For 9 crystals of space group I4/mmm, the Young's modulus, elastic constant C11 and minimum optical phonon frequency were calculated in UPET at the PET-OMAD-S level and are listed below.

```
crystal      Young's modulus (GPa)  C11 (GPa)  min. optical phonon at Γ (cm⁻¹)
Cs3Rb2I3Br2                  12.15       16.7                             12.2
Ba2Hg                        29.51       35.0                             62.4
Li2PdH4                      39.05       94.6                            242.9
Zr4P4C                       47.83      167.7                             28.4
Ta2S5                        59.00      125.5                            -66.6
Cd2SnSe3                     70.42       95.0                             30.5
Hf2Au                       114.50      179.7                             83.5
Ba2HfO4                     152.72      232.5                             90.0
HfNi2Si2                    182.44      242.5                            141.9
```

By and large, Young's modulus increases along with elastic constant C11 across these crystals. One exception: Zr4P4C has the higher elastic constant C11 (167.7 GPa against 95.0 GPa for Cd2SnSe3), yet its Young's modulus (47.83 GPa) is lower than that of Cd2SnSe3 (70.42 GPa). Young's modulus ranges from 12.15 GPa for Cs3Rb2I3Br2 up to 182.44 GPa for HfNi2Si2. The 3 crystals that contain hafnium have a mean Young's modulus of 149.89 GPa. The others average 42.99 GPa. Negative entries in the phonon frequency table denote imaginary frequencies. Any such entry means the structure is not stable in this form.